The table lists the effective electron mass, maximum zone-centre phonon frequency without LO shift and effective hole mass of 18 crystals of three elements, calculated with PBEsol in VASP 6.6.1.

| crystal | structure | electron mass (mₑ) | max. phonon at Γ, no LO shift (cm⁻¹) | hole mass (mₑ) |
|---|---|---|---|---|
| Ag2HgI4 | P-42m | 0.19 | 125 | 0.44 |
| HgPbTe2 | P6_3mc | 0.10 | 138 | 0.44 |
| RbInSe2 | R-3m | 0.13 | 185 | 0.53 |
| Cu4I3Cl | Cm | 0.18 | 207 | 0.47 |
| NaCaAs | P4/nmm | 0.20 | 237 | 2.46 |
| MgZn3Te4 | I-42m | 0.11 | 259 | 0.23 |
| Ga2Se2S | Cm | 0.14 | 324 | 0.75 |
| Na2Cd3S4 | P-43m | 0.17 | 332 | 0.45 |
| CaZnO2 | P-4m2 | 0.27 | 488 | 3.14 |
| CuBSe2 | I-42d | 0.42 | 584 | 0.33 |
| MgRh2O4 | spinel | 0.57 | 608 | 2.78 |
| Sc3In2N5 | I4/mmm | 0.28 | 611 | 0.53 |
| SnSb2O6 | P-31m | 0.35 | 631 | 0.58 |
| La4Zr3O12 | R-3 | 1.47 | 735 | 1.10 |
| NbTlO4 | Cmmm | 0.32 | 735 | 2.14 |
| InAsO3 | R3m | 0.45 | 738 | 2.11 |
| Ga3AlN4 | R3m | 0.19 | 764 | 0.46 |
| BiVO4 | I4_1/amd | 1.23 | 862 | 0.76 |

Crystals with a larger effective electron mass generally have a higher maximum zone-centre phonon frequency without LO shift as well, though not without exception. CuBSe2 and Ga3AlN4 run against this trend. The effective electron mass of CuBSe2 is larger (0.42 mₑ versus 0.19 mₑ), while its maximum zone-centre phonon frequency without LO shift is lower (584 cm⁻¹ versus 764 cm⁻¹). BiVO4 has the highest maximum zone-centre phonon frequency without LO shift in the table, at 862 cm⁻¹, while Ag2HgI4 has the lowest, at 125 cm⁻¹.